For 8 crystals that contain barium, the table gives volume per atom and density of states near the Fermi level. The values come from PBEsol calculations run in the unnamed code. Mean atomic masses come straight from the formulas, not from the calculations.

| crystal | structure | volume per atom (Å³) | DOS within 0.2 eV of the Fermi level (states/eV per atom) | mean atomic mass (u) |
|---|---|---|---|---|
| Ba2Mn3As2O2 | I-4m2 | 18.1 | 0.385 | 69.04 |
| BaMgGa | P4/nmm | 29.4 | 0.771 | 77.12 |
| BaRu2As2 | I4/mmm | 20.7 | 0.342 | 97.86 |
| BaAl3Cu | I4mm | 21.3 | 0.473 | 56.36 |
| BaCu2As2 | I4/mmm | 19.8 | 0.459 | 82.85 |
| Ba3LaAs2 | Immm | 33.5 | 0.845 | 116.79 |
| BaIn2AuGe | I4mm | 25.2 | 0.338 | 127.31 |
| BaSrZrNbO6 | Pmmm | 13.8 | 0.239 | 50.51 |

The highest density of states near the Fermi level in the table belongs to Ba3LaAs2, at 0.845 states/eV per atom, and the lowest to BaSrZrNbO6, at 0.239 states/eV per atom. On the whole, volume per atom follows density of states near the Fermi level: where the density of states near the Fermi level is higher, the volume per atom tends to be larger. The trend does not hold for BaCu2As2 and BaIn2AuGe. Although the density of states near the Fermi level of BaCu2As2 is higher (0.459 states/eV per atom versus 0.338 states/eV per atom), its volume per atom is smaller (19.8 Å³ versus 25.2 Å³).

Such calculations leave open whether all of these crystals can be made, since some exist only on paper.